The table lists mean nearest-neighbour distance and work function for 9 films with (101) faces. All values were calculated with PBEsol in VASP 6.6.1.

```json
[
  {"crystal": "LaFe2PN(101)", "crystal structure": "–", "film": "7 Å, N at the surface", "mean nearest-neighbour distance (Å)": 2.0699, "work function (eV)": 3.51},
  {"crystal": "HfWO4(101)", "crystal structure": "P4/mmm", "film": "8.6 Å", "mean nearest-neighbour distance (Å)": 2.0644, "work function (eV)": 3.85},
  {"crystal": "MgHg2(101)", "crystal structure": "I4/mmm", "film": "10.5 Å", "mean nearest-neighbour distance (Å)": 2.9277, "work function (eV)": 4.22},
  {"crystal": "CoSn2(101)", "crystal structure": "I4/mcm", "film": "10.2 Å", "mean nearest-neighbour distance (Å)": 2.6008, "work function (eV)": 4.38},
  {"crystal": "Ta2Co(101)", "crystal structure": "I4/mcm", "film": "7.6 Å", "mean nearest-neighbour distance (Å)": 2.4664, "work function (eV)": 4.38},
  {"crystal": "CaCo2SbAs(101)", "crystal structure": "–", "film": "7 Å, Sb at the surface", "mean nearest-neighbour distance (Å)": 2.4196, "work function (eV)": 4.44},
  {"crystal": "LaNi2As2(101)", "crystal structure": "I4/mmm", "film": "7.6 Å", "mean nearest-neighbour distance (Å)": 2.4273, "work function (eV)": 4.59},
  {"crystal": "Co2B(101)", "crystal structure": "I4/mcm", "film": "8.0 Å", "mean nearest-neighbour distance (Å)": 2.0465, "work function (eV)": 4.82},
  {"crystal": "Mn2Fe3Ni5(101)", "crystal structure": "–", "film": "10 Å, Mn at the surface", "mean nearest-neighbour distance (Å)": 2.4432, "work function (eV)": 4.87}
]
```

The largest work function belongs to Mn2Fe3Ni5(101), at 4.87 eV. The smallest belongs to LaFe2PN(101), at 3.51 eV. Knowing the work function of a crystal here says little about its mean nearest-neighbour distance.